Summary of bulk modulus, Young's modulus and mean nearest-neighbour distance across crystals that contain tin

For 17 crystals that contain tin, the table lists bulk modulus, Young's modulus and mean nearest-neighbour distance. These are calculated values, obtained with MACE-MPA-0 in MACE 0.3.16. The mean atomic masses come straight from the chemical formulae rather than from the calculations.

```
crystal                bulk modulus (GPa)  Young's modulus (GPa)  mean nearest-neighbour distance (Å)  mean atomic mass (u)
Cu3Au3Sn2 (P-6m2)                      89                  27.67                                 2.78                 127.4
Ge3Sn7Pb2 (P3m1)                       34                  28.29                                 2.73                 121.9
Ge2SnO6 (C2)                           26                  41.20                                 1.79                  40.0
SnTe (rock salt)                       38                  52.61                                 3.20                 123.2
NiAuSn (I4/mmm)                        92                  55.61                                 2.69                 124.8
SrZrAg2Sn2 (R3m)                       64                  59.68                                 2.86                 105.3
Na2CdSnO4 (P-6m2)                      64                  60.29                                 2.13                  42.6
Ge2SnPbSe4 (P4/mmm)                    51                  63.36                                 2.96                  98.4
Mg8Si2GeSn (I4/mmm)                    51                  74.47                                 2.79                  36.8
Sr6GeSnO2 (Imm2)                       47                  78.18                                 2.71                  74.9
Si7Ge7SnC (R3m)                        65                  82.15                                 2.28                  52.2
Si5SnC2 (Cm)                           98                 128.70                                 2.04                  35.4
TiNi2SnO6 (R3)                        173                 206.54                                 1.99                  38.0
ZrHf2SnO8 (P1)                        190                 218.32                                 2.06                  57.9
Ti2SnPbO6 (P4/mmm)                    181                 223.34                                 2.14                  51.8
Hf2GeSnO8 (Cmmm)                      188                 250.31                                 2.00                  56.4
Hf3Si2Ge2SnO16 (Pmm2)                 213                 286.48                                 1.88                  46.3
```

The bulk modulus ranges from 26 GPa for Ge2SnO6 up to 213 GPa for Hf3Si2Ge2SnO16. Broadly, the higher the bulk modulus, the higher the Young's modulus, though the rule is not strict. Cu3Au3Sn2 goes against this: its bulk modulus is higher than that of Sr6GeSnO2 (89 GPa against 47 GPa), yet its Young's modulus is lower (27.67 GPa against 78.18 GPa). Averaged over the 3 crystals that contain hafnium, the bulk modulus is 197 GPa. For the others it is 77 GPa. Whether all of these crystals can be made is not something calculations like these can settle. Some of them exist only on paper.